We take 17 crystals that contain tungsten and compare their Fermi velocity and density of states near the Fermi level, calculated with PBE using ABINIT. Before these calculations, the structures had been relaxed with PBEsol. The mean atomic mass is not a calculated result. It follows directly from the formula.

```
crystal  structure  mean atomic mass (u)  mean Fermi velocity (×10⁵ m/s)  DOS within 0.2 eV of the Fermi level (states/eV per atom)
NbWC2       P4/mmm                  75.2                             8.1                                                       0.40
WSi2      fluorite                  80.0                             4.8                                                       0.80
Ti3W          P2/m                  81.9                             2.3                                                       1.43
ZrWN          P3m1                  96.4                             6.3                                                       0.31
TaWC2         Imm2                  97.2                             3.3                                                       0.57
WMoN           R3m                  97.9                             4.0                                                       0.55
WN         WC type                  98.9                             7.2                                                       0.50
AlWMo         I4mm                 102.3                             3.5                                                       0.77
Nb3W          P2/m                 115.6                             4.8                                                       1.05
WMo3          P2/m                 117.9                             7.2                                                       0.57
Ru3W          Pmmm                 121.8                             4.2                                                       0.94
NbWMo         I4mm                 124.2                             8.2                                                       0.42
WMo2          Fmmm                 125.2                             7.8                                                       0.54
TaWMo         I4mm                 153.6                             8.3                                                       0.37
NbW3          Cmmm                 161.1                             7.5                                                       0.41
TaW2          Fmmm                 182.9                             7.8                                                       0.44
TaW3        P4/mmm                 183.1                             7.7                                                       0.36
```

Looking at Fermi velocity, the range runs from 2.3 ×10⁵ m/s for Ti3W up to 8.3 ×10⁵ m/s for TaWMo. Crystals with a higher density of states near the Fermi level tend to have a lower Fermi velocity, though not in every case. Compare WMo2 and ZrWN. The density of states near the Fermi level of WMo2 is higher (0.54 states/eV per atom against 0.31 states/eV per atom), but its Fermi velocity is higher (7.8 ×10⁵ m/s against 6.3 ×10⁵ m/s). The same thing happens with Nb3W and TaWC2. Nb3W has the higher density of states near the Fermi level of the two, 1.05 states/eV per atom compared with 0.57 states/eV per atom, and still its Fermi velocity of 4.8 ×10⁵ m/s is higher than that of TaWC2, which is 3.3 ×10⁵ m/s. WMoN and WMo2 have nearly the same density of states near the Fermi level, 0.55 states/eV per atom and 0.54 states/eV per atom, but clearly different Fermi velocities, 4.0 ×10⁵ m/s and 7.8 ×10⁵ m/s.